Results for films that contain aluminium: electron affinity and band gap

Calculations with r2SCAN in VASP yield the electron affinity and band gap of the 11 films that contain aluminium in the table.

| crystal | crystal structure | film | electron affinity (eV) | band gap (eV) |
|---|---|---|---|---|
| Al3AsPN(010) | Imm2 | 3.7 Å | 3.50 | 1.62 |
| InAlSb2(11-20) | R3m | 4.5 Å | 3.70 | 1.52 |
| Sc3AlN4(11-20) | R-3m | 6.2 Å | 2.30 | 1.52 |
| AlGa2In2Sb5(11-20) | R3m | 4.5 Å | 3.74 | 1.37 |
| AlSb(11-20) | wurtzite | 13.0 Å | 3.81 | 1.34 |
| AlAs(110) | zinc blende | 10.0 Å | 4.45 | 1.16 |
| AlGa2B3N6(010) | Cm | 4.3 Å | 3.99 | 1.12 |
| AlGaPN(11-20) | P3m1 | 8.7 Å | 4.12 | 1.05 |
| Al2GaSb3(11-20) | P3m1 | 8.7 Å | 4.02 | 0.97 |
| Al2InPN2(11-20) | P3m1 | 6.9 Å | 4.31 | 0.82 |
| AlGa2SbAs2(11-20) | P3m1 | 6.2 Å | 4.78 | 0.46 |

Of the crystals listed, AlGa2SbAs2(11-20) has the largest electron affinity, at 4.78 eV, and Sc3AlN4(11-20) the smallest electron affinity, at 2.30 eV. A larger electron affinity mostly goes with a smaller band gap. An exception is AlAs(110): its electron affinity is larger than that of Al2GaSb3(11-20) (4.45 eV against 4.02 eV), yet its band gap is larger (1.16 eV against 0.97 eV).